For 8 crystals of space group P2_1/c that contain germanium, the table gives the band gap and lattice parameter a as calculated with r2SCAN. The calculations were run in VASP 6.6.1. Unlike the other columns, the mean atomic mass needs no calculation, since it is fixed by the formula alone.

| crystal | band gap (eV) | a (Å) | mean atomic mass (u) |
|---|---|---|---|
| TiGeO4 | 1.95 | 5.383 | 30.75 |
| ZrGeO4 | 3.17 | 5.520 | 37.98 |
| GeSnO4 | 1.85 | 5.463 | 42.56 |
| Ti2SiGe | 0.00 | 7.370 | 49.11 |
| Ni2SiGe | 0.00 | 6.691 | 54.53 |
| K2GeBr6 | 1.39 | 7.334 | 70.03 |
| NiIrGe2 | 0.00 | 6.850 | 99.04 |
| GaIr2Ge | 0.00 | 6.107 | 131.70 |

As a general tendency, the band gap and the lattice parameter a move in opposite directions: crystals whose band gap is larger usually have a smaller lattice parameter a. This does not hold for K2GeBr6 and GaIr2Ge. Although K2GeBr6 has the larger band gap of the two (1.39 eV against 0.00 eV), its lattice parameter a is larger, at 7.334 Å against 6.107 Å. The 3 crystals that contain oxygen have a mean lattice parameter a of 5.455 Å, against 6.870 Å for the rest.